The following table contains calculated density of states near the Fermi level and Fermi velocity for 6 elemental crystals. All calculations used revPBE and were run in GPAW 26.7.0. The crystal structures had previously been relaxed with PBE.

\begin{tabular}{lrrr}
\hline
crystal & structure & DOS within 0.2 eV of the Fermi level (states/eV per atom) & mean Fermi velocity (×10⁵ m/s) \\
\hline
In & bcc & 0.5 & 14.555 \\
Au & fcc & 0.2 & 16.311 \\
Ir & hcp & 1.2 & 5.109 \\
W & bcc & 0.4 & 7.858 \\
Co & fcc & 1.2 & 3.760 \\
Nb & bcc & 1.5 & 5.504 \\
\hline
\end{tabular}

As a rule, though not in every case, the Fermi velocity is lower for crystals whose density of states near the Fermi level is higher. Nb and Co provide a counterexample. The density of states near the Fermi level of Nb is higher (1.5 states/eV per atom against 1.2 states/eV per atom), but the Fermi velocity of Nb is higher (5.504 ×10⁵ m/s against 3.760 ×10⁵ m/s). Au shows the highest Fermi velocity of all entries, 16.311 ×10⁵ m/s. At the other end of the range lies Co, with 3.760 ×10⁵ m/s.